Calculated values of defect formation energy, gap between filled and empty levels, maximum shift of a host atom and outward shift of the neighbours are given for 9 point defects in crystals that contain magnesium. All calculations were carried out in VASP at the PBEsol level.

```json
[
  {"crystal": "Mg3Sb2", "crystal structure": "C2/m", "defect": "Mg vacancy (6-fold site), −2% biaxial strain in the (10-10) plane, cell of 29 atoms", "defect formation energy (eV)": 1.8, "gap between filled and empty levels (eV)": 0.00, "max. shift of a host atom (Å)": 0.123, "mean outward shift of neighbours (Å)": 0.02},
  {"crystal": "Mg5ZnO6", "crystal structure": "C2/m", "defect": "O vacancy (next to 4 Mg and 2 Zn), cell of 23 atoms", "defect formation energy (eV)": 5.6, "gap between filled and empty levels (eV)": 2.13, "max. shift of a host atom (Å)": 0.268, "mean outward shift of neighbours (Å)": -0.03},
  {"crystal": "MgHg2Te3", "crystal structure": "P3m1", "defect": "Hg-on-Mg antisite, cell of 24 atoms", "defect formation energy (eV)": 1.4, "gap between filled and empty levels (eV)": 0.00, "max. shift of a host atom (Å)": 0.051, "mean outward shift of neighbours (Å)": 0.03},
  {"crystal": "Mg2ZnO3", "crystal structure": "P-3m1", "defect": "Mg-on-Zn antisite, cell of 24 atoms", "defect formation energy (eV)": -2.9, "gap between filled and empty levels (eV)": 3.25, "max. shift of a host atom (Å)": 0.022, "mean outward shift of neighbours (Å)": -0.02},
  {"crystal": "MgSiAs2", "crystal structure": "I-42d", "defect": "Si-on-Mg antisite, cell of 32 atoms", "defect formation energy (eV)": 2.5, "gap between filled and empty levels (eV)": 0.00, "max. shift of a host atom (Å)": 0.153, "mean outward shift of neighbours (Å)": -0.15},
  {"crystal": "MgZn3CdSe5", "crystal structure": "Imm2", "defect": "Se vacancy (site 2 of 5), cell of 29 atoms", "defect formation energy (eV)": 3.4, "gap between filled and empty levels (eV)": 1.34, "max. shift of a host atom (Å)": 0.825, "mean outward shift of neighbours (Å)": -0.21},
  {"crystal": "MgPbO2", "crystal structure": "P4/nmm", "defect": "Pb-on-Mg antisite, cell of 32 atoms", "defect formation energy (eV)": 4.1, "gap between filled and empty levels (eV)": 1.83, "max. shift of a host atom (Å)": 0.471, "mean outward shift of neighbours (Å)": 0.06},
  {"crystal": "MgSiN2", "crystal structure": "I-42d", "defect": "Mg-on-Si antisite, cell of 32 atoms", "defect formation energy (eV)": 6.1, "gap between filled and empty levels (eV)": 0.00, "max. shift of a host atom (Å)": 0.265, "mean outward shift of neighbours (Å)": 0.26},
  {"crystal": "MgZn2O3", "crystal structure": "I-4m2", "defect": "O vacancy (next to 4 Zn), cell of 29 atoms", "defect formation energy (eV)": 3.8, "gap between filled and empty levels (eV)": 2.27, "max. shift of a host atom (Å)": 0.221, "mean outward shift of neighbours (Å)": -0.22}
]
```

The maximum shift of a host atom ranges from 0.022 Å for the Mg-on-Zn antisite in Mg2ZnO3 to 0.825 Å for the Se vacancy in MgZn3CdSe5. In general, a larger maximum shift of a host atom goes with a higher defect formation energy in this table, although the relation does not hold for every pair. An exception to this tendency is the Se vacancy in MgZn3CdSe5: its maximum shift of a host atom is larger than that of the Mg-on-Si antisite in MgSiN2 (0.825 Å against 0.265 Å), yet its defect formation energy is lower (3.4 eV against 6.1 eV).

Neutral defects are considered, with energies referenced to the pure elements for the atoms exchanged.